The Young's modulus, transverse speed of sound and volume per atom of 8 crystals of the Cu3Au type are listed below. They were computed with Quantum ESPRESSO, using PBEsol.

| crystal | Young's modulus (GPa) | transverse speed of sound (km/s) | volume per atom (Å³) |
|---|---|---|---|
| Pd3Sn | 180.8 | 2.422 | 15.71 |
| Mn3Fe | 417.2 | 4.264 | 10.21 |
| Pt3Rh | 266.3 | 2.246 | 14.61 |
| AuRh3 | 262.0 | 2.597 | 14.37 |
| PdRh3 | 334.2 | 3.215 | 13.80 |
| SrLa3 | 35.0 | 1.578 | 37.28 |
| InAg3 | 74.7 | 1.623 | 17.73 |
| NiCu3 | 166.8 | 2.560 | 11.00 |

Most crystals with a larger volume per atom have a lower transverse speed of sound. The rule is not strict. Compare Pd3Sn with Pt3Rh. The volume per atom is larger for Pd3Sn (15.71 Å³) than for Pt3Rh (14.61 Å³). Still, the transverse speed of sound of Pd3Sn is higher, at 2.422 km/s against 2.246 km/s. The volume per atom is largest for SrLa3, with 37.28 Å³. It is smallest for Mn3Fe, with 10.21 Å³.